Crystals of space group Fmm2 that contain arsenic: lattice parameter b and lattice parameter a

The table below lists the lattice parameter b and lattice parameter a of 7 crystals of space group Fmm2 that contain arsenic, all calculated with SevenNet-0 in SevenNet 0.13.0.

```
crystal	b (Å)	a (Å)
Ga2In2AsN3	7.29	7.172
Al2Ga2AsP3	7.85	7.869
Al2Ga2As3P	8.03	8.039
Ga3InAs2P2	8.12	8.055
GaIn3As2P2	8.43	8.406
Mg6BiSbAs2	9.50	8.653
Ca2Cd2SbAsI2	9.89	9.693
```

There is no exception here: each crystal takes the same position in the ordering by lattice parameter a as in the ordering by lattice parameter b. Looking at the lattice parameter a, the values span from 7.172 Å for Ga2In2AsN3 to 9.693 Å for Ca2Cd2SbAsI2.

These results say nothing about whether every crystal listed here can be synthesised, and some are known only from calculations.